Crystals of space group P2: volume per atom, density and formation energy

Each row is one of 11 crystals of space group P2. The columns give the volume per atom, density and formation energy. These are calculated values (MACE-MPA-0, MACE).

| crystal | volume per atom (Å³) | density (g/cm³) | formation energy (eV/atom) |
|---|---|---|---|
| Na6BiSbO8 | 13.20 | 4.7 | −1.653 |
| ZrHf2SiO8 | 12.91 | 6.5 | −3.342 |
| HfTi2GeO8 | 12.15 | 5.4 | −2.952 |
| HfTaVSi6 | 14.49 | 7.4 | −0.424 |
| HfSn3O8 | 12.35 | 7.4 | −2.267 |
| GeSnBi2Sb2S8 | 26.13 | 5.0 | −0.221 |
| TaNbSi4 | 14.56 | 7.3 | −0.524 |
| Dy2TaNbO8 | 12.61 | 8.0 | −3.372 |
| SiSnPbO6 | 19.96 | 4.2 | −1.617 |
| BaCaAl7Ga | 22.42 | 3.2 | −0.226 |
| Zr2TiTaSi8 | 15.27 | 5.8 | −0.502 |

HfTi2GeO8 has the smallest volume per atom of all entries. GeSnBi2Sb2S8 has the largest volume per atom. Compare the volume per atom and formation energy columns. Mostly, where the volume per atom is larger, the formation energy is higher too.

The trend is not strict. For SiSnPbO6 the volume per atom is 19.96 Å³, for HfTaVSi6 it is 14.49 Å³. So SiSnPbO6 has the larger volume per atom. But the formation energy of SiSnPbO6 (−1.617 eV/atom) is lower than that of HfTaVSi6 (−0.424 eV/atom). Group the crystals by whether they contain tin. The 3 that do have a mean volume per atom of 19.48 Å³. Those that do not have a mean of 14.70 Å³.